### Crystals of three elements: net spin moments per atom

We calculated the net spin moments per atom of 7 crystals of three elements with PBE, using FLEUR, and collected the results in the table. Before these calculations, the structures had been relaxed with a different method, PBEsol. The mean atomic mass is not a calculated result. It follows directly from the formula.

```
crystal    structure  mean atomic mass (u)  net moment per atom (μB)
Fe3Co2Ni3         Pm                  57.7                     1.550
Fe2Co3Pt3       P4mm                 109.2                     1.437
Fe3PtB2         Fmm2                  64.0                     1.063
Co2NiCu         Pmm2                  60.0                     0.968
MnCoB           Fmmm                  41.6                     0.704
TiAlO3           R3c                  24.6                     0.200
NbCrN2         P-6m2                  43.2                     0.145
```

Among these crystals, NbCrN2 has the smallest net spin moment per atom (0.145 μB) and Fe3Co2Ni3 the largest (1.550 μB). In most cases a crystal with a larger net spin moment per atom than another also has a higher mean atomic mass.

Fe3PtB2 and Fe3Co2Ni3 break the rule: Fe3Co2Ni3 has a larger net spin moment per atom (1.550 μB against 1.063 μB) and still a lower mean atomic mass (57.7 u against 64.0 u). The 3 crystals that contain iron have a mean net spin moment per atom of 1.350 μB, the others one of 0.504 μB.